We calculated the change in volume per atom, distance to the site's neighbours and substitution energy of 6 tin-doped crystals that contain oxygen. The method was PBEsol, and the program was the unnamed code. The results fill the table below.

| crystal | crystal structure | defect | change in volume (%) | mean distance to neighbours (Å) | substitution energy (eV) |
|---|---|---|---|---|---|
| MgZn4O5 | I4/mmm | Sn-doped, cell of 50 atoms | 2.868 | 2.3044 | 2.119 |
| Cu2O | Pn-3m | Sn-doped, cell of 24 atoms | 3.945 | 2.2674 | 0.371 |
| V2ZnO4 | I4_1/amd | Sn-doped, cell of 28 atoms | 2.862 | 2.0745 | 2.976 |
| PbSb2O6 | P-31m | Sn-doped, cell of 54 atoms | -1.098 | 2.0741 | 0.780 |
| NbVO5 | Cm | Sn-doped, cell of 28 atoms | -0.039 | 2.0411 | 5.920 |
| GeO2 | Pbcn | Sn-doped, cell of 24 atoms | 3.592 | 2.0324 | 0.394 |

Crystals with a larger change in volume per atom mostly have a lower substitution energy. The rule is not strict, though. Sn-doped V2ZnO4 and Sn-doped PbSb2O6 go against the trend. The change in volume per atom is 2.862 % for Sn-doped V2ZnO4 and -1.098 % for Sn-doped PbSb2O6. But the substitution energy is 2.976 eV for Sn-doped V2ZnO4 and 0.780 eV for Sn-doped PbSb2O6, so it is higher for Sn-doped V2ZnO4.

Two points about the defects. They are neutral, and their energies are for atoms exchanged with the pure elements.